### Lattice parameter c, density and volume per atom of crystals of space group Cc that contain germanium

For 6 crystals of space group Cc that contain germanium, the table gives the lattice parameter c, density and volume per atom as calculated with CHGNet 0.3.0 in the chgnet package. The mean atomic mass needs no calculation, since the formula fixes it.

```
crystal	mean atomic mass (u)	c (Å)	density (g/cm³)	volume per atom (Å³)
Si5GeN8	23.2	5.71	3.5	11.0
SiGe	50.4	6.82	3.8	22.1
Si3GeC2	30.2	5.63	3.8	13.2
Si3Ge3N8	29.6	5.80	4.2	11.7
Cu2GeS3	49.3	6.50	4.4	18.8
Ge2N2O	37.9	5.99	4.6	13.6
```

The table shows a tendency for mean atomic mass and lattice parameter c to rise together. Compare Si3GeC2 with Si5GeN8: Si3GeC2 has the higher mean atomic mass, 30.2 u against 23.2 u, while its lattice parameter c of 5.63 Å is smaller than the 5.71 Å of Si5GeN8.